Crystals that contain gallium and their calculated refractive index and estimated Vickers hardness

For 12 crystals that contain gallium, the table reports refractive index and estimated Vickers hardness as obtained from calculations with PBEsol. These calculations were carried out in VASP 6.6.1.

```
crystal            long-wavelength refractive index  estimated Vickers hardness (GPa)
Al5GaN6 (P31m)                                2.178                                18
GaAl3N4 (Pm)                                  2.199                                18
GaB3N4 (P-43m)                                2.235                                36
Al2GaBN4 (Pmm2)                               2.242                                21
AlGaB2N4 (R3m)                                2.263                                21
GaAlN2 (P3m1)                                 2.264                                17
AlGa2BN4 (P-42m)                              2.345                                21
Al7GaP8 (Pm)                                  2.944                                 7
Al3GaP4 (P-43m)                               2.982                                 7
GaAlP2 (Pmn2_1)                               3.065                                 7
Al2Ga2InP5 (Imm2)                             3.121                                 7
AlGa4P5 (R3m)                                 3.187                                 8
```

The data show a tendency for the estimated Vickers hardness and the refractive index to move in opposite directions. A crystal with a higher estimated Vickers hardness mostly has a lower refractive index. One exception concerns Al2GaBN4 and Al5GaN6. Of the two, Al2GaBN4 has the higher estimated Vickers hardness, at 21 GPa compared with 18 GPa. Its refractive index of 2.242 is nevertheless higher than the 2.178 found for Al5GaN6. The comparison of AlGaB2N4 with GaAl3N4 gives a further counterexample. Although AlGaB2N4 has a higher estimated Vickers hardness than GaAl3N4 (21 GPa against 18 GPa), its refractive index is higher (2.263 against 2.199).